Band gap and density of crystals that contain phosphorus

Here are band gap and density for 8 crystals that contain phosphorus. All values come from PW91 calculations run in Quantum ESPRESSO 7.5.

```
crystal     structure  band gap (eV)  density (g/cm³)
TaP           WC type            0.0           11.032
Zn2PbSbP         P4mm            0.0            6.294
InP       zinc blende            0.4            4.575
InP          wurtzite            0.4            4.575
Mg2CdAsP         Pmm2            0.0            4.205
Y3BePS4         P-43m            1.7            3.559
Al2SbP          P-4m2            0.6            3.421
Al4GaP5         I-4m2            1.6            2.642
```

In most cases the crystal with the higher density has the smaller band gap. Compare InP (zinc blende) with Mg2CdAsP: density is 4.575 g/cm³ and 4.205 g/cm³, band gap is 0.4 eV and 0.0 eV. So InP (zinc blende) has the higher density but the larger band gap. One caveat: calculations of this type can't tell whether all of these crystals can be made, and some are only on paper.